Calculated elastic constant C33, bulk modulus, density and elastic constant C44 of crystals of three elements

This section collects elastic constant C33, bulk modulus, density and elastic constant C44 for 14 crystals of three elements. The values are results of r2SCAN calculations carried out with the unnamed code.

| crystal | C33 (GPa) | bulk modulus (GPa) | density (g/cm³) | C44 (GPa) |
|---|---|---|---|---|
| TiCo6Mo (P-6m2) | 521 | 266 | 9.3 | 122.5 |
| Zr4HfO10 (I4/m) | 571 | 260 | 7.1 | 71.0 |
| TaGaO4 (I4_1/amd) | 494 | 258 | 7.9 | 76.7 |
| NbCu2Ir (P4/mmm) | 215 | 208 | 12.3 | 72.4 |
| TiNiO3 (R-3) | 287 | 203 | 5.1 | 92.1 |
| ScInO3 (R3c) | 245 | 182 | 5.6 | 76.9 |
| Ta2NbGe3 (P-3m1) | 211 | 158 | 10.4 | 124.8 |
| Ni3Cu3Sn2 (P-6m2) | 264 | 156 | 9.5 | 59.0 |
| TiAl2Cu (P-6m2) | 260 | 120 | 4.6 | 95.8 |
| Zn4SeS3 (P3m1) | 145 | 74 | 4.5 | 28.1 |
| La3TeS2 (I4/mmm) | 177 | 71 | 5.9 | 18.9 |
| SrCaS2 (P4/mmm) | 127 | 56 | 3.1 | 31.0 |
| NaMgSb (P4/nmm) | 55 | 29 | 3.4 | 14.7 |
| Rb5Ca2As3 (I4/mmm) | 36 | 21 | 3.4 | 10.6 |

When the crystals are compared pairwise, the one with the higher bulk modulus mostly has the higher elastic constant C44 too. Against this trend, Zr4HfO10 has a higher bulk modulus than Ta2NbGe3 (260 GPa versus 158 GPa), and still the elastic constant C44 of Zr4HfO10 is lower: 71.0 GPa against 124.8 GPa. A further exception appears for NbCu2Ir and TiAl2Cu. Here NbCu2Ir has a higher bulk modulus, 208 GPa compared with 120 GPa, but an elastic constant C44 that is lower, 72.4 GPa compared with 95.8 GPa. The bulk modulus is almost equal for Ta2NbGe3 (158 GPa) and Ni3Cu3Sn2 (156 GPa), whereas the elastic constant C44 is 124.8 GPa for the former and 59.0 GPa for the latter. The mean elastic constant C44 is 53.1 GPa for the crystals outside the group of 3 that contain titanium, and 103.5 GPa within that group.